### Selected sheets that contain oxygen and their calculated ionisation energy, minimum direct gap and energy above the bulk

The table below lists the ionisation energy, minimum direct gap and energy above the bulk of 13 sheets that contain oxygen. All values were calculated with rev-vdW-DF2 in VASP.

```
crystal            form  ionisation energy (eV)  minimum direct gap (eV)  energy above the bulk (J/m²)
SnPbCl2O2  single layer                     7.1                     2.54                         0.155
AlClO      single layer                     8.0                     6.06                         0.224
MgSn2O3        2 layers                     4.4                     0.83                         0.258
MoO3           2 layers                     8.7                     2.56                         0.278
Tl2O           4 layers                     4.9                     0.85                         0.296
AgNO2          2 layers                     6.7                     1.59                         0.357
SnO            5 layers                     4.4                     1.76                         0.423
MgSnO2         2 layers                     5.1                     1.99                         0.425
Bi2S2O         2 layers                     5.3                     0.73                         0.597
As3H5O10       2 layers                     7.7                     3.17                         0.599
PbSeO3         2 layers                     6.1                     3.25                         0.826
AsPO4          2 layers                     8.9                     4.01                         0.926
AlHO2      single layer                     5.8                     3.93                         0.965
```

A comparison of averages gives a mean ionisation energy of 5.2 eV for the 4 crystals that contain tin, against 6.9 eV for all other entries. A higher ionisation energy is, for the most part, accompanied by a larger minimum direct gap. Bi2S2O and SnO do not follow the tendency. The ionisation energy is 5.3 eV for Bi2S2O and 4.4 eV for SnO, so higher for Bi2S2O, while the minimum direct gap of Bi2S2O (0.73 eV) is smaller than that of SnO (1.76 eV).